**Worked example: defect formation energy, density of states near the Fermi level and maximum shift of a host atom of point defects in crystals that contain ruthenium**

Using VASP with PBE, defect formation energy, density of states near the Fermi level and maximum shift of a host atom were computed for 12 point defects in crystals that contain ruthenium, and these values make up the table below.

```
crystal     crystal structure                                                 defect  defect formation energy (eV)  DOS within 0.4 eV of the Fermi level (states/eV per atom)  max. shift of a host atom (Å)
TaRuN                  P4/nmm                    Ta-on-Ru antisite, cell of 24 atoms                         −1.77                                                        0.6                          0.135
Al12CoRu                 Amm2  Al vacancy (next to 10 Al and 1 Ru), cell of 27 atoms                          0.11                                                        0.3                          0.261
TaRu3              Cu3Au type                    Ru-on-Ta antisite, cell of 32 atoms                          0.56                                                        1.1                          0.057
NbAlRu2                P4/mmm                    Ru-on-Nb antisite, cell of 32 atoms                          1.35                                                        0.4                          0.125
Al2NiRu                P4/mmm                    Al-on-Ru antisite, cell of 32 atoms                          1.40                                                        0.4                          0.109
LaRuSi                 P4/nmm                      Si interstitial, cell of 25 atoms                          1.44                                                        0.6                          0.523
ScTaRu2Si2             Pmn2_1      Ta-on-Ru antisite (site 1 of 2), cell of 24 atoms                          1.61                                                        0.6                          0.295
Al4NiRhRu2               R-3m                    Al-on-Ru antisite, cell of 32 atoms                          1.79                                                        0.3                          0.193
CoNi2RuSi8             P4/mmm                      Si interstitial, cell of 25 atoms                          2.17                                                        0.2                          0.397
MgRuN2                    R3m                           Mg vacancy, cell of 27 atoms                          2.93                                                        0.6                          0.299
RuO2                 P4_2/mnm                       C interstitial, cell of 25 atoms                          3.25                                                        0.5                          0.420
Ru5Si3                   Pbam            Si vacancy (13-fold site), cell of 31 atoms                          3.52                                                        0.8                          0.398
```

As a rule, though not without exceptions, a larger maximum shift of a host atom goes together with a higher defect formation energy in this table. The Si interstitial in LaRuSi runs against this trend. Its maximum shift of a host atom is larger than that of the Mg vacancy in MgRuN2 (0.523 Å against 0.299 Å), yet its defect formation energy is lower (1.44 eV against 2.93 eV).

The defects are neutral, and their energies are for atoms exchanged with the pure elements.